# A table of crystals that contain phosphorus with their longitudinal speed of sound, volume per atom and bulk modulus

Let us work through a set of 9 crystals that contain phosphorus. Their longitudinal speed of sound, volume per atom and bulk modulus were calculated with tblite at the GFN1-xTB level and are listed below. One column is different: the mean atomic mass is simply taken from the formula of each crystal.

| crystal | structure | longitudinal speed of sound (km/s) | mean atomic mass (u) | volume per atom (Å³) | bulk modulus (GPa) |
|---|---|---|---|---|---|
| GaAlP2 | R3m | 6.312 | 39.66 | 21.937 | 68 |
| Al8As5P3 | P2 | 5.817 | 42.71 | 21.486 | 69 |
| Al3As2P | P6_3mc | 5.701 | 43.63 | 21.500 | 68 |
| Al2InAsP2 | I-4m2 | 5.311 | 50.94 | 22.865 | 69 |
| GaInP2 | P-4m2 | 5.233 | 61.62 | 24.064 | 72 |
| Ga5SbAs3P | Cm | 4.471 | 72.61 | 24.594 | 58 |
| In4AsP3 | Pm | 4.405 | 78.39 | 26.944 | 64 |
| In2AsP | Ima2 | 4.054 | 83.88 | 27.239 | 60 |
| In3As2P | P6_3mc | 3.886 | 87.55 | 27.523 | 58 |

As a rule, a higher bulk modulus tends to come with a smaller volume per atom in this table, though not in every case. An exception appears with GaInP2 and Al3As2P. Although GaInP2 has the higher bulk modulus (72 GPa against 68 GPa), its volume per atom of 24.064 Å³ is larger than the 21.500 Å³ of Al3As2P.